# Density of states near the Fermi level and Fermi velocity for crystals of two elements

The table lists the density of states near the Fermi level and Fermi velocity of 12 crystals of two elements, calculated with revPBE in SIESTA. The structures used here are those relaxed with PBEsol.

```json
[
  {"crystal": "FeCo", "structure": "WC type", "DOS within 0.2 eV of the Fermi level (states/eV per atom)": 1.703, "mean Fermi velocity (×10⁵ m/s)": 2.585},
  {"crystal": "CoIr2", "structure": "CdI2 type", "DOS within 0.2 eV of the Fermi level (states/eV per atom)": 1.054, "mean Fermi velocity (×10⁵ m/s)": 4.660},
  {"crystal": "CoAg2", "structure": "CdI2 type", "DOS within 0.2 eV of the Fermi level (states/eV per atom)": 0.847, "mean Fermi velocity (×10⁵ m/s)": 3.894},
  {"crystal": "TiIr3", "structure": "I4/mmm", "DOS within 0.2 eV of the Fermi level (states/eV per atom)": 0.737, "mean Fermi velocity (×10⁵ m/s)": 3.843},
  {"crystal": "CrTe", "structure": "NiAs type", "DOS within 0.2 eV of the Fermi level (states/eV per atom)": 0.609, "mean Fermi velocity (×10⁵ m/s)": 3.924},
  {"crystal": "AuPd", "structure": "R-3m", "DOS within 0.2 eV of the Fermi level (states/eV per atom)": 0.588, "mean Fermi velocity (×10⁵ m/s)": 5.455},
  {"crystal": "MnPt", "structure": "CsCl type", "DOS within 0.2 eV of the Fermi level (states/eV per atom)": 0.529, "mean Fermi velocity (×10⁵ m/s)": 6.358},
  {"crystal": "MnPd", "structure": "CsCl type", "DOS within 0.2 eV of the Fermi level (states/eV per atom)": 0.514, "mean Fermi velocity (×10⁵ m/s)": 6.490},
  {"crystal": "NiCu3", "structure": "P-6m2", "DOS within 0.2 eV of the Fermi level (states/eV per atom)": 0.508, "mean Fermi velocity (×10⁵ m/s)": 5.468},
  {"crystal": "TaNi3", "structure": "I4/mmm", "DOS within 0.2 eV of the Fermi level (states/eV per atom)": 0.377, "mean Fermi velocity (×10⁵ m/s)": 4.344},
  {"crystal": "AlCu", "structure": "R-3m", "DOS within 0.2 eV of the Fermi level (states/eV per atom)": 0.304, "mean Fermi velocity (×10⁵ m/s)": 9.716},
  {"crystal": "ScBi", "structure": "rock salt", "DOS within 0.2 eV of the Fermi level (states/eV per atom)": 0.192, "mean Fermi velocity (×10⁵ m/s)": 6.468}
]
```

Fermi velocity and density of states near the Fermi level tend to run opposite ways: a higher Fermi velocity mostly means a lower density of states near the Fermi level. Against this, MnPt has a higher Fermi velocity than TaNi3 (6.358 ×10⁵ m/s against 4.344 ×10⁵ m/s) but a higher density of states near the Fermi level (0.529 states/eV per atom against 0.377 states/eV per atom). Of the crystals, 3 contain cobalt. Their mean density of states near the Fermi level is 1.201 states/eV per atom, against 0.484 states/eV per atom for the rest. Of these crystals, FeCo has the highest density of states near the Fermi level, at 1.703 states/eV per atom, and ScBi the lowest density of states near the Fermi level, at 0.192 states/eV per atom.